Band gap and effective hole mass of sheets that contain tungsten

Here we turn to 9 sheets that contain tungsten, whose band gap and effective hole mass were calculated with r2SCAN. All calculations were made in GPAW 26.7.0, and the table below sets out the results.

```
crystal       band gap (eV)  hole mass (mₑ)
W2Mo2Te4SeS3           1.21             5.0
W2MoTe4Se2             1.22             0.5
WMoTe2Se2              1.36             0.6
W2MoTe2Se2S2           1.48             0.5
W2TeSe3                1.50             0.4
WMo3Se6S2              1.56             0.6
W2TeS3                 1.62             2.6
W3MoSe6S2              1.63             0.5
WMo3Se2S6              1.64             2.9
```

The band gap spans a range from 1.21 eV for W2Mo2Te4SeS3 up to 1.64 eV for WMo3Se2S6. One looks in vain here for a clear link between the band gap and the effective hole mass.